# Table of band gap, volume per atom and density for crystals that contain indium

For 10 crystals that contain indium I calculated the band gap, volume per atom and density with revPBE+D3(BJ), running the calculations in the unnamed code. The table lists the results. The mean atomic mass is not a result of the calculations. It follows directly from each formula.

<table>
<tr><th>crystal</th><th>structure</th><th>band gap (eV)</th><th>mean atomic mass (u)</th><th>volume per atom (Å³)</th><th>density (g/cm³)</th></tr>
<tr><td>AlGa2InSb4</td><td>Pm</td><td>0.00</td><td>96</td><td>29.96</td><td>5.323</td></tr>
<tr><td>AlGa2InSb3As</td><td>Pm</td><td>0.00</td><td>90</td><td>28.36</td><td>5.281</td></tr>
<tr><td>GaInSbAs</td><td>Cm</td><td>0.00</td><td>95</td><td>28.30</td><td>5.591</td></tr>
<tr><td>In2SeS</td><td>P-3m1</td><td>0.64</td><td>85</td><td>27.32</td><td>5.177</td></tr>
<tr><td>AlGa2InSb2As2</td><td>Pm</td><td>0.00</td><td>84</td><td>26.75</td><td>5.234</td></tr>
<tr><td>AlGa2InSbAs3</td><td>Pm</td><td>0.40</td><td>78</td><td>25.24</td><td>5.162</td></tr>
<tr><td>GaInAsP</td><td>Cm</td><td>0.43</td><td>73</td><td>23.81</td><td>5.063</td></tr>
<tr><td>AlGa2InAs4</td><td>Pm</td><td>0.32</td><td>73</td><td>23.81</td><td>5.064</td></tr>
<tr><td>GaInAsN</td><td>Cm</td><td>0.00</td><td>68</td><td>18.39</td><td>6.173</td></tr>
<tr><td>AlInO3</td><td>R-3c</td><td>2.15</td><td>38</td><td>10.06</td><td>6.266</td></tr>
</table>

In this table AlGa2InSb4 reaches the largest volume per atom, 29.96 Å³, while AlInO3 has the smallest volume per atom, 10.06 Å³. I see a tendency for crystals with a larger volume per atom to have a higher mean atomic mass too, with some exceptions. AlGa2InSb3As has a larger volume per atom than GaInSbAs (28.36 Å³ against 28.30 Å³), yet its mean atomic mass is lower (90 u against 95 u). Keep in mind that revPBE+D3(BJ) band gaps tend to be smaller than the measured gaps. Calculations of this kind do not show whether all of these crystals can be made, and some of them exist only on paper.